## Computed maximum gap near the Fermi level and maximum atomic spin moment across point defects in crystals that contain manganese

Calculated with HSE06 in VASP 6.6.1, the maximum gap near the Fermi level and maximum atomic spin moment of 7 point defects in crystals that contain manganese are collected in the table below. Before these calculations, all structures were relaxed using PBEsol.

\begin{tabular}{lrrrr}
\hline
crystal & crystal structure & defect & max. gap near the Fermi level (eV) & max. spin moment of an atom (μB) \\
\hline
MnGeP2Se6 & – & Se vacancy, sheet, cell of 29 atoms & 1.71 & 4.43 \\
MnO & R-3m & Bi-doped, −3.6\% biaxial strain in the (0001) plane, cell of 28 atoms & 2.54 & 4.52 \\
CsKMnH6 & F-43m & Cs vacancy, cell of 35 atoms & 4.15 & 3.21 \\
MnS & R-3m & Se-doped, cell of 28 atoms & 2.56 & 4.39 \\
Na6MnCl8 & Fm-3m & Cl vacancy (5-fold site), cell of 29 atoms & 2.99 & 4.55 \\
Mn3O4 & I4\_1/amd & Fe-doped, cell of 28 atoms & 0.84 & 4.42 \\
Cs2MnCl4 & I4/mmm & Sb-doped, cell of 28 atoms & 1.83 & 4.53 \\
\hline
\end{tabular}

Maximum gap near the Fermi level ranges from 0.84 eV for Fe-doped Mn3O4 up to 4.15 eV for the Cs vacancy in CsKMnH6. In this set, knowing the maximum gap near the Fermi level of a crystal says little about its maximum atomic spin moment.